### Computed values of lattice parameter a, band gap and density for crystals of space group P-3m1 that contain oxygen

For 11 crystals of space group P-3m1 that contain oxygen, the lattice parameter a, band gap and density were calculated with rev-vdW-DF2 using Quantum ESPRESSO 7.5. The results are collected in the following table. Unlike the other columns, the mean atomic mass is not obtained from the calculations but from the composition.

| crystal | a (Å) | band gap (eV) | mean atomic mass (u) | density (g/cm³) |
|---|---|---|---|---|
| Mg2H2O3 | 3.0763 | 3.87 | 14.1 | 2.722 |
| Mg3H4O5 | 3.1114 | 3.81 | 13.1 | 2.571 |
| Zn3H4O5 | 3.1627 | 1.72 | 23.3 | 4.539 |
| Cd3H4O5 | 3.4887 | 0.79 | 35.1 | 5.363 |
| Ga2Cd2O5 | 3.1126 | 0.75 | 49.4 | 6.936 |
| Y2Ge2O5 | 3.4691 | 0.65 | 44.8 | 5.041 |
| Ge2As2O5 | 3.2720 | 0.00 | 41.7 | 5.233 |
| Ge2Bi2O5 | 3.5381 | 0.00 | 71.5 | 7.695 |
| Al2CdSnO6 | 3.1882 | 0.00 | 38.1 | 5.357 |
| Ge2Sb2O5 | 3.4648 | 0.00 | 52.1 | 5.839 |
| Al2Ge2O5 | 2.9931 | 0.00 | 31.0 | 4.608 |

Crystals with a higher mean atomic mass tend to have a smaller band gap. Ga2Cd2O5 and Al2Ge2O5 run against this tendency. Ga2Cd2O5 has the higher mean atomic mass of the two (49.4 u against 31.0 u), yet its band gap is larger (0.75 eV against 0.00 eV). The comparison of Y2Ge2O5 with Al2CdSnO6 gives one more exception. Y2Ge2O5 has the higher mean atomic mass (44.8 u, against 38.1 u for Al2CdSnO6), while its band gap of 0.65 eV is nonetheless larger than the 0.00 eV found for Al2CdSnO6.